Table of calculated change in volume per atom, distance to the site's neighbours and substitution energy for indium-doped crystals that contain germanium

This section reports calculated change in volume per atom, distance to the site's neighbours and substitution energy for 8 indium-doped crystals that contain germanium. All values were obtained with PBEsol as implemented in the unnamed code.

| crystal | crystal structure | defect | change in volume (%) | mean distance to neighbours (Å) | substitution energy (eV) |
|---|---|---|---|---|---|
| Sc4Ge3 | I-43d | In-doped, cell of 28 atoms | 1.56 | 2.933 | 1.59 |
| GeSn5 | Cm | In-doped, cell of 24 atoms | -0.31 | 2.774 | 0.30 |
| Si3Ge3Sn2 | P3m1 | In-doped, cell of 32 atoms | 1.07 | 2.689 | 0.64 |
| Si3Ge4 | Imm2 | In-doped, cell of 28 atoms | 2.02 | 2.584 | 0.78 |
| Cu2HgGeS4 | I-42m | In-doped, +1.5% biaxial strain in the (001) plane, cell of 32 atoms | 0.44 | 2.536 | -0.13 |
| GeO2 | Pbcn | In-doped, cell of 24 atoms | 4.99 | 2.101 | 2.70 |
| ZrGeO4 | P4/nbm | In-doped, cell of 24 atoms | 4.05 | 2.045 | 2.73 |
| SiGe3O8 | C2 | In-doped, cell of 24 atoms | 5.41 | 2.034 | 3.51 |

Crystals with a larger change in volume per atom tend to have a higher substitution energy as well, although the relation is not strict. The tendency does not hold for In-doped Si3Ge4 and In-doped Sc4Ge3: with 2.02 % the change in volume per atom of In-doped Si3Ge4 is larger than the 1.56 % of In-doped Sc4Ge3, while the substitution energy of In-doped Si3Ge4, 0.78 eV, is lower than that of In-doped Sc4Ge3, 1.59 eV. The largest change in volume per atom in the table belongs to In-doped SiGe3O8 (5.41 %), the smallest to In-doped GeSn5 (-0.31 %). Energies are reported for neutral defects, taking the pure elements as the reservoirs for exchanged atoms.